### Data on mean nearest-neighbour distances for crystals of three elements

This table contains calculated mean nearest-neighbour distances for 6 crystals of three elements. Method: r2SCAN. Program: the unnamed code. The mean atomic mass derives from the composition alone and was not part of the calculations.

| crystal | structure | mean atomic mass (u) | mean nearest-neighbour distance (Å) |
|---|---|---|---|
| In2Cu3Au3 | Amm2 | 126 | 2.674 |
| ZrHf2C3 | Immm | 81 | 2.323 |
| Ga3InN | Pm-3m | 68 | 2.377 |
| SrNb3O6 | R3m | 46 | 2.120 |
| Al3As2P | Cmc2_1 | 44 | 2.401 |
| VMoSi4 | Cmmm | 43 | 2.564 |

No clear relation between mean nearest-neighbour distance and mean atomic mass is seen in this table. Across the table, the mean nearest-neighbour distance ranges from 2.120 Å for SrNb3O6 to 2.674 Å for In2Cu3Au3.